Outward shift of the neighbours, maximum shift of a host atom and defect formation energy of point defects in crystals that contain indium

Calculated data: outward shift of the neighbours, maximum shift of a host atom and defect formation energy of 8 point defects in crystals that contain indium. Method: MACE-MPA-0+D3(BJ). Program: MACE 0.3.16.

| crystal | crystal structure | defect | mean outward shift of neighbours (Å) | max. shift of a host atom (Å) | defect formation energy (eV) |
|---|---|---|---|---|---|
| GaInAs2 | P-4m2 | As vacancy, cell of 31 atoms | -0.488 | 0.7 | 1.96 |
| AlInSbP | R3m | P vacancy, cell of 27 atoms | -0.448 | 0.6 | 1.97 |
| GaIn3Se4 | P3m1 | Ga-on-Se antisite (site 2 of 4), cell of 32 atoms | -0.274 | 0.3 | 2.48 |
| In2O3 | R-3c | O vacancy, cell of 29 atoms | -0.079 | 0.3 | 4.34 |
| Y2InN3 | P-3m1 | Y-on-In antisite, cell of 24 atoms | 0.018 | 0.0 | -4.03 |
| Sc3AlInN5 | Imm2 | Sc vacancy (site 3 of 3), cell of 29 atoms | 0.120 | 0.3 | 7.98 |
| In2SbAs | P3m1 | Sb-on-As antisite, cell of 36 atoms | 0.130 | 0.2 | 0.24 |
| Sc3In2N5 | R-3m | Sc vacancy (site 2 of 2), cell of 29 atoms | 0.142 | 0.2 | 7.00 |

Maximum shift of a host atom and outward shift of the neighbours tend to move in opposite directions. Where the maximum shift of a host atom is larger, the outward shift of the neighbours is mostly smaller. An example that breaks the trend is the Sb-on-As antisite in In2SbAs, whose maximum shift of a host atom of 0.2 Å is larger than the 0.0 Å of the Y-on-In antisite in Y2InN3, but whose outward shift of the neighbours of 0.130 Å is larger than the 0.018 Å of the Y-on-In antisite in Y2InN3. Defect energies are for neutral defects, with atoms exchanged with the pure elements.